**Calculated maximum atomic spin moment, distance to the site's neighbours and maximum gap near the Fermi level of point defects in crystals that contain oxygen**

All values in the table are calculated. They cover the maximum atomic spin moment, distance to the site's neighbours and maximum gap near the Fermi level of 11 point defects in crystals that contain oxygen and come from r2SCAN runs in the unnamed code.

```
crystal,crystal structure,defect,max. spin moment of an atom (μB),mean distance to neighbours (Å),max. gap near the Fermi level (eV)
Mg2SiO4,P-3m1,"Ga-doped, cell of 42 atoms",0.21,1.8476,5.26
YAlO3,Pnma,"Sn-doped, cell of 40 atoms",0.24,2.1484,4.30
Li2O,Pnma,"P-doped, cell of 48 atoms",0.40,2.3368,4.09
BaAl2O4,P6_322,"Cd-doped, cell of 42 atoms",0.17,2.0920,3.83
Sc2GaInO6,R3,"Zn-doped, cell of 40 atoms",0.12,2.0889,3.64
ZrTi2Pb3O9,Cmm2,"Sb-doped, cell of 30 atoms",0.11,1.9432,1.76
HfSn3O8,C222,"V-doped, cell of 48 atoms",0.81,1.9650,1.74
TiO2,rutile,25% La,0.76,2.4118,1.72
MgV2O6,Amm2,"N-doped, cell of 36 atoms",0.52,1.6712,0.84
V2O5,C2/c,5% N,0.71,1.8550,0.83
WO3,P6/mmm,16.7% Hf,0.16,2.0393,0.75
```

Of these crystals, Ga-doped Mg2SiO4 has the largest maximum gap near the Fermi level, at 5.26 eV, whilst WO3 with 16.7% Hf has the smallest maximum gap near the Fermi level, at 0.75 eV. We see no obvious link between maximum gap near the Fermi level and distance to the site's neighbours in this set. Although their maximum gaps near the Fermi level are close, at 1.74 eV for V-doped HfSn3O8 and 1.72 eV for TiO2 with 25% La, the distances to the site's neighbours differ clearly: 1.9650 Å against 2.4118 Å.